We ran PBEsol calculations in GPAW 26.7.0 for 9 films with (001) faces. The table gives the resulting ionisation energy and band gap for each of them.

| crystal | crystal structure | film | ionisation energy (eV) | band gap (eV) |
|---|---|---|---|---|
| PbSO3(001) | Pnma | 10.2 Å | 6.05 | 3.407 |
| BaSe(001) | rock salt | 9.9 Å | 4.25 | 1.806 |
| ZnWO4(001) | P2/c | 4.9 Å | 7.86 | 3.861 |
| HfTiO4(001) | P2/c | 7.6 Å | 6.07 | 2.306 |
| Hf3V2O10(001) | – | 8 Å, V at the surface | 4.82 | 0.683 |
| SiGe2(001) | C2/c | 16.2 Å, H-capped | 4.44 | 0.702 |
| Ge3Sn(001) | C2/m | 7.1 Å, H-capped | 4.64 | 0.877 |
| AgCl(001) | rock salt | 8.2 Å | 5.37 | 0.941 |
| TaInO4(001) | P2/c | 7.8 Å | 6.63 | 2.649 |

Among these crystals, ZnWO4(001) has the largest band gap, at 3.861 eV, while Hf3V2O10(001) has the smallest band gap, at 0.683 eV. As a rule, though not without exceptions, a crystal with a larger band gap in this table also has a higher ionisation energy. Not every crystal fits, though. BaSe(001) has a band gap of 1.806 eV against 0.683 eV for Hf3V2O10(001), but its ionisation energy, at 4.25 eV, is lower than the 4.82 eV of Hf3V2O10(001). Splitting the table helps here: crystals that contain oxygen (5 of them) average 2.581 eV in band gap, the remaining ones 1.081 eV.